We calculate the minimum direct gaps of 9 crystals of space group P1 with HSE06@PBE in GPAW 26.7.0, and the table below gives the results. These calculations start from structures that we relax beforehand with PBE. Unlike the other columns, the mean atomic mass follows directly from the formula.

| crystal | mean atomic mass (u) | minimum direct gap (eV) |
|---|---|---|
| Si2GeSn3Se12 | 79.6 | 1.809 |
| Si2GeSn3S12 | 48.3 | 2.576 |
| Zr2N2O | 45.3 | 3.280 |
| Mg4Hf2SiSnN8 | 44.6 | 3.834 |
| Si2GeSn3O12 | 37.6 | 4.221 |
| Mg4Zr2SiSnN8 | 33.7 | 3.799 |
| Al5GaWO12 | 30.6 | 4.856 |
| Li2Al2SiGe3O12 | 25.3 | 5.580 |
| Si9Ge3N16 | 24.8 | 5.329 |

Crystals with a higher mean atomic mass mostly have a smaller minimum direct gap. The tendency does not hold for Mg4Hf2SiSnN8 and Mg4Zr2SiSnN8. Although Mg4Hf2SiSnN8 has the higher mean atomic mass of the two, 44.6 u against 33.7 u, its minimum direct gap of 3.834 eV is larger than the 3.799 eV of Mg4Zr2SiSnN8. Calculations like these cannot tell whether every listed crystal can be made, and some exist only on paper.